Density and bulk modulus for a set of crystals of space group Pm that contain lead

Calculations with PET-OMAD-S in UPET were carried out for 6 crystals of space group Pm that contain lead, and the resulting density and bulk modulus are collected in the table. Calculations of this kind do not show whether all of these crystals can actually be made, and some of them exist only on paper.

```
crystal,density (g/cm³),bulk modulus (GPa)
Pb6Te2Se3S,8.3,46.70
Hg2Pb6Se5S3,8.2,33.13
Cd2Pb6Se5S3,7.9,54.85
Zn2Pb6Se5S3,7.3,43.90
Si4Ge6SnPb,5.1,62.53
Si7Pb,3.8,73.76
```

The highest density in the table is found for Pb6Te2Se3S (8.3 g/cm³), and the lowest density for Si7Pb (3.8 g/cm³). Bulk modulus and density run roughly against each other: the crystals with a higher bulk modulus mostly have a lower density. Exceptions exist, such as Pb6Te2Se3S compared with Hg2Pb6Se5S3. The bulk modulus of Pb6Te2Se3S (46.70 GPa) is higher than that of Hg2Pb6Se5S3 (33.13 GPa), but its density (8.3 g/cm³) is higher than 8.2 g/cm³. The series Zn2Pb6Se5S3 7.3 g/cm³, Cd2Pb6Se5S3 7.9 g/cm³, Hg2Pb6Se5S3 8.2 g/cm³ differs only in one element, taken from successive rows of the same group. The density rises steadily along it.